**Computed mean nearest-neighbour distance and density: crystals of three elements**

For 11 crystals of three elements, mean nearest-neighbour distance and density were calculated with MACE-MPA-0+D3(BJ) in MACE 0.3.16 and are tabulated below. The mean atomic mass is taken from the formula rather than computed.

```
crystal           mean atomic mass (u)  mean nearest-neighbour distance (Å)  density (g/cm³)
AlGaO3 (R32)                      28.9                               1.8895              5.2
Cs2SiF6 (Fm-3m)                   45.3                               2.0560              3.7
Ga2NiS4 (P-3m1)                   46.6                               2.2787              4.1
Sr3GeO (Pm-3m)                    70.3                               2.7005              4.7
Y2CdSe4 (P-6m2)                   86.6                               2.6790              4.4
Al2InSb3 (P3m1)                   89.0                               2.6773              4.8
BaHgO2 (R-3m)                     92.5                               2.1733              6.4
WMoSe6 (Pmma)                     94.2                               2.3564              4.8
AgInTe2 (I-42d)                  119.5                               2.7791              5.9
Bi4P2Se3 (P-3m1)                 126.1                               2.8619              7.8
CdHgI4 (P-4m2)                   136.8                               2.8289              5.7
```

Values of density run from 3.7 g/cm³ (Cs2SiF6) up to 7.8 g/cm³ (Bi4P2Se3). Where the density is higher, the mean atomic mass is usually higher too. One case against the tendency is AlGaO3 versus Y2CdSe4: density 5.2 g/cm³ against 4.4 g/cm³, but mean atomic mass 28.9 u against 86.6 u, so the mean atomic mass of AlGaO3 is lower. Y2CdSe4 has the heavier atoms, yet it is less dense than AlGaO3. This is because each atom takes up more room (32.3 Å³ against 9.2 Å³).